For this part of the report, 16 crystals that contain oxygen were calculated with r2SCAN in GPAW, and their minimum direct gap and effective hole mass are given in the table. The crystal structures used here had been relaxed beforehand with PBEsol. The mean atomic mass followed from the formula and was therefore not one of the calculated results.

```
crystal    structure  minimum direct gap (eV)  hole mass (mₑ)  mean atomic mass (u)
Si2N2O        Cmc2_1                      5.6           2.373                  20.0
Al2GaInO6         R3                      4.1           1.830                  33.5
SnSiO4          Cmmm                      3.0           1.399                  35.1
GeSnO4        I4_1md                      1.7           1.411                  42.6
KLaZr2O6        Amm2                      4.1           1.423                  45.6
Rb2MoO4       spinel                      4.9           3.038                  47.3
Na2BiSbO6         R3                      1.1           4.350                  47.3
ScTaO4         I-4m2                      3.5           1.804                  48.3
Y3TaO7        C222_1                      4.3           1.894                  50.9
BaO2          I4/mmm                      2.6           3.027                  56.4
Sr2HfSnO6       P4/m                      4.8           1.166                  56.8
Ta2ZnO6     P4_2/mnm                      3.4           1.860                  58.1
ZrTiPb2O6        R3m                      3.1           0.623                  64.9
LuTaO4          P2/c                      4.9           1.973                  70.0
LuTaO4         I-4m2                      3.4           2.550                  70.0
ZrHfPb2O6       P4mm                      2.9           0.580                  78.0
```

Si2N2O came out with the largest minimum direct gap, 5.6 eV, and Na2BiSbO6 with the smallest minimum direct gap, 1.1 eV. No clear relation between minimum direct gap and effective hole mass could be seen in this table.